For 10 iron vacancies, the outward shift of the neighbours and maximum shift of a host atom were calculated with LAMMPS at the EAM level. The results are given in the table.

```json
[
  {"crystal": "Fe7Ni", "crystal structure": "Cmmm", "defect": "Fe vacancy (site 4 of 4), cell of 31 atoms", "mean outward shift of neighbours (Å)": -0.07, "max. shift of a host atom (Å)": 0.09},
  {"crystal": "FeNi3", "crystal structure": "Cu3Au type", "defect": "Fe vacancy, cell of 31 atoms", "mean outward shift of neighbours (Å)": -0.03, "max. shift of a host atom (Å)": 0.03},
  {"crystal": "FeCo", "crystal structure": "CsCl type", "defect": "Fe vacancy, cell of 31 atoms", "mean outward shift of neighbours (Å)": -0.10, "max. shift of a host atom (Å)": 0.10},
  {"crystal": "FeNi", "crystal structure": "P4/mmm", "defect": "Fe vacancy, cell of 31 atoms", "mean outward shift of neighbours (Å)": -0.02, "max. shift of a host atom (Å)": 0.02},
  {"crystal": "TaFe2", "crystal structure": "cubic Laves", "defect": "Fe vacancy, cell of 23 atoms", "mean outward shift of neighbours (Å)": -0.11, "max. shift of a host atom (Å)": 0.13},
  {"crystal": "FeCo6Pt", "crystal structure": "P4/mmm", "defect": "Fe vacancy, cell of 31 atoms", "mean outward shift of neighbours (Å)": -0.03, "max. shift of a host atom (Å)": 0.04},
  {"crystal": "FeNi3Pt4", "crystal structure": "P-4m2", "defect": "Fe vacancy, cell of 31 atoms", "mean outward shift of neighbours (Å)": -0.03, "max. shift of a host atom (Å)": 0.07},
  {"crystal": "FeCo3", "crystal structure": "P4/mmm", "defect": "Fe vacancy, cell of 31 atoms", "mean outward shift of neighbours (Å)": -0.03, "max. shift of a host atom (Å)": 0.04},
  {"crystal": "Fe3Ni", "crystal structure": "Fm-3m", "defect": "Fe vacancy (next to 4 Fe and 4 Ni), cell of 31 atoms", "mean outward shift of neighbours (Å)": -0.08, "max. shift of a host atom (Å)": 0.10},
  {"crystal": "Fe2Co3Cu3", "crystal structure": "P4mm", "defect": "Fe vacancy (next to 4 Co and 8 Cu), cell of 31 atoms", "mean outward shift of neighbours (Å)": -0.03, "max. shift of a host atom (Å)": 0.07}
]
```

Of all entries, the Fe vacancy in FeNi has the largest outward shift of the neighbours and the Fe vacancy in TaFe2 the smallest, with -0.02 Å and -0.11 Å respectively. Crystals with a larger maximum shift of a host atom tend to have a smaller outward shift of the neighbours.